The following table holds calculated values. It gives the minimum optical phonon frequency, lattice parameter a and maximum zone-centre phonon frequency without LO shift for 12 crystals with the Heusler structure that contain cobalt. The calculations used SevenNet-l3i5 in SevenNet 0.13.0. Unlike the other columns, the mean atomic mass does not come from the calculations. It is read off the formula.

```
crystal  min. optical phonon at Γ (cm⁻¹)  a (Å)  mean atomic mass (u)  max. phonon at Γ, no LO shift (cm⁻¹)
Co2MoSi                           -108.7  5.812                 60.48                                156.40
Co2WSi                             -48.7  5.799                 82.45                                175.27
TlFeCo2                            127.3  6.048                 94.52                                178.47
CoAg2Ru                             55.2  6.272                 93.94                                192.43
Co2ReGe                             90.9  5.859                 94.18                                208.44
Cr2CoPb                             34.0  6.250                 92.53                                214.24
Co2PtGe                            123.9  5.896                 96.39                                229.11
CoNi2Si                            164.4  5.512                 51.10                                230.11
Co2PdGe                            175.4  5.888                 74.23                                244.31
Fe2CoNi                            157.1  5.561                 57.33                                252.80
AlFeCo2                            187.6  5.705                 50.17                                278.14
MnCo2Si                            170.2  5.632                 50.22                                302.55
```

Crystals with a higher mean atomic mass mostly have a larger lattice parameter a as well. Co2PtGe and CoAg2Ru go against this tendency. The mean atomic mass of Co2PtGe is higher, at 96.39 u against 93.94 u. Yet its lattice parameter a is smaller, at 5.896 Å against 6.272 Å.

The comparison of Co2ReGe with Cr2CoPb also runs against the tendency. The mean atomic mass is 94.18 u for Co2ReGe and 92.53 u for Cr2CoPb, so it is higher for Co2ReGe. The lattice parameter a is 5.859 Å for Co2ReGe and 6.250 Å for Cr2CoPb, so it is smaller for Co2ReGe. 4 crystals in the table contain silicon. Their mean lattice parameter a is 5.689 Å. The mean for the other crystals is 5.935 Å. The lattice parameter a ranges from 5.512 Å for CoNi2Si to 6.272 Å for CoAg2Ru.

By convention, the table reports an imaginary phonon frequency as a negative value. When such a value appears, the structure is not stable in this form.